## Calculated maximum shift of a host atom and outward shift of the neighbours of point defects in crystals that contain nickel

The table below lists the maximum shift of a host atom and outward shift of the neighbours of 14 point defects in crystals that contain nickel. All values were calculated with PET-MAD-S 1.6 in UPET.

| crystal | crystal structure | defect | max. shift of a host atom (Å) | mean outward shift of neighbours (Å) |
|---|---|---|---|---|
| ZrZnNi4 | F-43m | Zr vacancy, cell of 23 atoms | 0.3 | -0.080 |
| Ni3S4 | Fd-3m | S vacancy, cell of 27 atoms | 0.3 | 0.136 |
| Ni3PdSi4 | P2_1/m | Ni vacancy (site 1 of 3), cell of 31 atoms | 0.3 | -0.047 |
| Al3NiPt | Cm | Pt vacancy, −0.5% biaxial strain in the (11-20) plane, cell of 29 atoms | 0.1 | -0.043 |
| LuNiSb | half-Heusler | Ni vacancy, cell of 23 atoms | 0.1 | -0.033 |
| LaYNi2C4 | Pmm2 | La-on-Y antisite, cell of 32 atoms | 0.1 | 0.080 |
| CoNiSi4 | I4_1/amd | Ni vacancy, cell of 23 atoms | 0.1 | -0.081 |
| Co2NiSi6 | I4/mmm | Ni vacancy, cell of 35 atoms | 0.1 | -0.076 |
| Ni3Pt3Sb2 | P-4m2 | Sb vacancy (next to 4 Ni and 8 Pt), cell of 31 atoms | 0.1 | -0.062 |
| GaNi | CsCl type | Ni vacancy, cell of 31 atoms | 0.1 | -0.067 |
| Co3Ni2Si10 | R-3m | Si vacancy (site 2 of 5), cell of 44 atoms | 0.1 | -0.007 |
| AlNi | CsCl type | Ni vacancy, cell of 31 atoms | 0.0 | -0.044 |
| Ni2B | I4/mcm | B vacancy, cell of 23 atoms | 0.0 | -0.002 |
| Ti2CoNiSi8 | Cmmm | Si-on-Ti antisite, cell of 24 atoms | 0.0 | 0.002 |

Knowing the maximum shift of a host atom of a crystal in this set tells one little about its outward shift of the neighbours. The outward shift of the neighbours ranges from -0.081 Å for the Ni vacancy in CoNiSi4 to 0.136 Å for the S vacancy in Ni3S4.